The table lists the density and lattice parameter a of 8 crystals of space group P-3m1 that contain tin, calculated with SCAN in VASP. Mean atomic mass is set by the formula alone and is not a calculated quantity.

```
crystal,density (g/cm³),a (Å),mean atomic mass (u)
Au3Pd4Sn2,11.7,4.0854,139.3
In4Au3Sn2,10.2,4.5816,143.1
Sn3Te2Se,6.3,4.4068,115.1
GeSn2Te2Se,6.3,4.3107,107.4
Sn3Se2S,5.8,4.1997,91.0
GeSn,5.5,4.3281,95.7
Si3Sn,3.6,4.0189,50.7
Si5Sn,3.3,3.9118,43.2
```

Of all entries, In4Au3Sn2 has the largest lattice parameter a, at 4.5816 Å, and Si5Sn the smallest, at 3.9118 Å. Broadly, a larger lattice parameter a goes with a higher mean atomic mass in this set. Compare GeSn and Au3Pd4Sn2: GeSn has the larger lattice parameter a, 4.3281 Å against 4.0854 Å, yet its mean atomic mass of 95.7 u is lower than the 139.3 u found for Au3Pd4Sn2.